**Computed density, effective hole mass and band gap for a set of crystals of two elements**

This table gives density, effective hole mass and band gap for 17 crystals of two elements. The values are not measured. They were calculated with rSCAN, using VASP. The mean atomic mass in the table is not a result of the calculations. It follows directly from the chemical formula.

| crystal | structure | density (g/cm³) | hole mass (mₑ) | band gap (eV) | mean atomic mass (u) |
|---|---|---|---|---|---|
| Si3Ge7 | R3m | 4.5 | 0.12 | 0.69 | 59.27 |
| InP | zinc blende | 4.7 | 0.16 | 1.02 | 72.90 |
| CdTe | wurtzite | 5.6 | 0.24 | 1.14 | 120.00 |
| ZnSe | zinc blende | 5.3 | 0.28 | 1.84 | 72.18 |
| BAs | wurtzite | 5.2 | 0.28 | 1.34 | 42.87 |
| RuAs2 | Pnnm | 8.2 | 0.29 | 0.56 | 83.64 |
| CdTe2 | Pa-3 | 6.5 | 0.32 | 0.69 | 122.54 |
| AlAs | wurtzite | 3.7 | 0.32 | 2.10 | 50.95 |
| BeSe | zinc blende | 4.3 | 0.37 | 3.09 | 43.99 |
| SrSe | rock salt | 4.5 | 0.46 | 2.61 | 83.30 |
| SiC | zinc blende | 3.2 | 0.48 | 1.74 | 20.05 |
| Au2S | Pn-3m | 9.6 | 0.49 | 2.44 | 142.00 |
| Si3N4 | P6_3/m | 3.2 | 1.02 | 4.99 | 20.04 |
| HfO2 | Pnma | 12.0 | 1.05 | 3.94 | 70.16 |
| OsAs2 | Pnnm | 11.0 | 1.06 | 0.80 | 113.36 |
| HfO2 | rutile | 9.4 | 1.93 | 4.53 | 70.16 |
| GeO2 | R32 | 3.1 | 2.07 | 4.08 | 34.88 |

The effective hole mass is largest for GeO2, at 2.07 mₑ, and smallest for Si3Ge7, at 0.12 mₑ. Crystals with a larger band gap mostly have a larger effective hole mass as well. This is a tendency, not a strict rule. The tendency does not hold for AlAs and OsAs2. For AlAs, the band gap is 2.10 eV and the effective hole mass is 0.32 mₑ. For OsAs2, they are 0.80 eV and 1.06 mₑ. So AlAs has the larger band gap but the smaller effective hole mass. A further exception is InP compared with RuAs2. The band gap of InP is larger (1.02 eV versus 0.56 eV), while its effective hole mass is smaller (0.16 mₑ versus 0.29 mₑ).